The maximum atomic spin moments of 6 crystals of space group Pmma are listed below. They were computed with FLEUR MaX-R8.1, using LDA. Before these calculations, the structures were relaxed with PBEsol. The mean atomic mass depends only on the formula, not on the calculations.

```
crystal    mean atomic mass (u)  max. spin moment of an atom (μB)
TiNbCo4                      63                               0.0
Mn2Fe3Co3                    57                               2.3
Fe3Co                        57                               2.6
Fe3Ni2Pt                     80                               2.6
Mn3Ni2Pt                     80                               3.4
MnCrTe2                      91                               3.5
```

The maximum atomic spin moment is largest for MnCrTe2, with 3.5 μB. It is smallest for TiNbCo4, with 0.0 μB. In most cases, a higher mean atomic mass goes with a larger maximum atomic spin moment. Compare TiNbCo4 with Fe3Co. The mean atomic mass is higher for TiNbCo4 (63 u) than for Fe3Co (57 u). Still, the maximum atomic spin moment of TiNbCo4 is smaller, at 0.0 μB against 2.6 μB. Among the crystals, 3 contain cobalt. Their mean maximum atomic spin moment is 1.6 μB, against 3.2 μB for the rest.